Calculated density of states near the Fermi level, lattice parameter b, formation energy and lattice parameter a: crystals of space group P2_1/m

6 crystals of space group P2_1/m, density of states near the Fermi level, lattice parameter b, formation energy and lattice parameter a. All values calculated with r2SCAN in GPAW.

```
crystal  DOS within 0.2 eV of the Fermi level (states/eV per atom)  b (Å)  formation energy (eV/atom)  a (Å)
Ti2AlCu                                                        0.7   2.88                      -0.221  5.655
NbMoS3                                                         0.3   3.28                      -1.088  6.225
PdPtSi2                                                        0.2   3.56                      -0.596  5.592
Ge3C                                                           0.2   3.72                       0.851  6.015
Si3C                                                           0.1   3.58                       0.673  5.789
Ge3Sn                                                          0.1   4.13                       0.098  6.874
```

Crystals with a higher density of states near the Fermi level mostly have a smaller lattice parameter b. Ge3C and Si3C depart from this. The density of states near the Fermi level of Ge3C is higher (0.2 states/eV per atom against 0.1 states/eV per atom), but its lattice parameter b is larger (3.72 Å against 3.58 Å).